## Calculated minimum optical phonon frequency, formation energy and mean nearest-neighbour distance for crystals of space group I-42d

The table below lists the minimum optical phonon frequency, formation energy and mean nearest-neighbour distance of 9 crystals of space group I-42d, calculated with PBEsol in the unnamed plane-wave code. Unlike the other columns, the mean atomic mass is taken from the formula rather than from the calculations.

```
crystal	min. optical phonon at Γ (cm⁻¹)	mean atomic mass (u)	formation energy (eV/atom)	mean nearest-neighbour distance (Å)
Sn3Sb	25	119.47	-0.02	3.035
CuSiP2	97	38.39	-0.14	2.242
ZnSnP2	80	61.51	-0.19	2.400
ZnSiP2	100	38.85	-0.32	2.278
ZnSnSb2	43	106.90	-0.02	2.675
Sn3Bi	16	141.28	-0.01	3.049
InSn3	20	117.74	-0.02	3.009
SiO2	131	20.03	-2.86	1.619
SiSnP2	56	52.19	0.01	2.393
```

Where a crystal has a higher formation energy than another, its minimum optical phonon frequency is in most cases lower. A counterexample is given by SiSnP2 and InSn3. Although SiSnP2 has the higher formation energy (0.01 eV/atom against -0.02 eV/atom), a higher minimum optical phonon frequency is obtained for it (56 cm⁻¹ against 20 cm⁻¹).